Crystals that contain bismuth: mean nearest-neighbour distance and effective electron mass

Below you will find 13 crystals that contain bismuth. Their mean nearest-neighbour distance and effective electron mass were computed with PBE in Quantum ESPRESSO.

```json
[
  {"crystal": "K2AgBi (Cmcm)", "mean nearest-neighbour distance (Å)": 3.239, "electron mass (mₑ)": 0.16},
  {"crystal": "CaMg2Bi2 (P-3m1)", "mean nearest-neighbour distance (Å)": 3.022, "electron mass (mₑ)": 0.04},
  {"crystal": "NaBiSe2 (R-3m)", "mean nearest-neighbour distance (Å)": 3.000, "electron mass (mₑ)": 0.17},
  {"crystal": "NaBiI2F2 (P4mm)", "mean nearest-neighbour distance (Å)": 2.719, "electron mass (mₑ)": 0.32},
  {"crystal": "NaBiBr2F2 (P4mm)", "mean nearest-neighbour distance (Å)": 2.670, "electron mass (mₑ)": 0.33},
  {"crystal": "NaBiCl2F2 (P4mm)", "mean nearest-neighbour distance (Å)": 2.578, "electron mass (mₑ)": 0.40},
  {"crystal": "CsRbTl2Bi4O8 (C2)", "mean nearest-neighbour distance (Å)": 2.293, "electron mass (mₑ)": 0.70},
  {"crystal": "Bi2O3 (R-3c)", "mean nearest-neighbour distance (Å)": 2.287, "electron mass (mₑ)": 0.77},
  {"crystal": "LaGa2BiO6 (R32)", "mean nearest-neighbour distance (Å)": 2.081, "electron mass (mₑ)": 0.41},
  {"crystal": "ScGa2BiO6 (R3)", "mean nearest-neighbour distance (Å)": 2.020, "electron mass (mₑ)": 0.71},
  {"crystal": "Li2Pt4BiAsO8 (P4mm)", "mean nearest-neighbour distance (Å)": 2.008, "electron mass (mₑ)": 0.42},
  {"crystal": "Al3BiO6 (R3)", "mean nearest-neighbour distance (Å)": 1.939, "electron mass (mₑ)": 0.63},
  {"crystal": "NbBiH2O6 (R-3)", "mean nearest-neighbour distance (Å)": 1.574, "electron mass (mₑ)": 0.86}
]
```

The largest effective electron mass in the table belongs to NbBiH2O6 (0.86 mₑ). The smallest effective electron mass belongs to CaMg2Bi2 (0.04 mₑ). On the whole, a larger mean nearest-neighbour distance goes with a smaller effective electron mass in this table. Expect some exceptions. An example that breaks the pattern: Bi2O3 (mean nearest-neighbour distance 2.287 Å, effective electron mass 0.77 mₑ) and Li2Pt4BiAsO8 (mean nearest-neighbour distance 2.008 Å, effective electron mass 0.42 mₑ). Although the mean nearest-neighbour distance of Bi2O3 is larger, its effective electron mass is larger. A further counterexample: CsRbTl2Bi4O8 has a larger mean nearest-neighbour distance than LaGa2BiO6 (2.293 Å and 2.081 Å), yet the effective electron mass of CsRbTl2Bi4O8 is larger, at 0.70 mₑ against 0.41 mₑ for LaGa2BiO6.